# Results for tungsten vacancies: density of states near the Fermi level and defect formation energy

The table below lists the density of states near the Fermi level and defect formation energy of 12 tungsten vacancies, calculated with PBE in GPAW.

```
crystal,crystal structure,defect,DOS within 0.4 eV of the Fermi level (states/eV per atom),defect formation energy (eV)
TaW,CsCl type,"W vacancy, cell of 31 atoms",0.788,3.084
ZrHfW4,F-43m,"W vacancy, cell of 23 atoms",0.730,4.094
W3MoN4,Cm,"W vacancy (site 3 of 3), cell of 23 atoms",0.419,-2.162
TiWC2,R-3m,"W vacancy, cell of 27 atoms",0.308,3.191
TaWB2,R-3m,"W vacancy, cell of 27 atoms",0.299,4.361
TiAl6W,P4/mmm,"W vacancy, cell of 31 atoms",0.293,0.430
NbWCN,Pmm2,"W vacancy, cell of 31 atoms",0.284,3.798
W3MoB8,P3m1,"W vacancy (site 2 of 3), cell of 47 atoms",0.280,2.275
WC,WC type,"W vacancy, +0.5% biaxial strain in the (0001) plane, cell of 35 atoms",0.264,6.396
Hf3WC4,R-3m,"W vacancy, cell of 31 atoms",0.244,4.404
WSiGe,I4mm,"W vacancy, −1% biaxial strain in the (001) plane, cell of 26 atoms",0.210,2.040
W2MoSi6,Fmmm,"W vacancy, cell of 26 atoms",0.168,3.259
```

Within this table, knowing the defect formation energy of a crystal tells one little about its density of states near the Fermi level. Averaged over the 3 crystals that contain molybdenum, the defect formation energy is 1.124 eV. For the rest of the table the mean is 3.533 eV. The defect formation energy ranges from -2.162 eV for the W vacancy in W3MoN4 to 6.396 eV for the W vacancy in WC.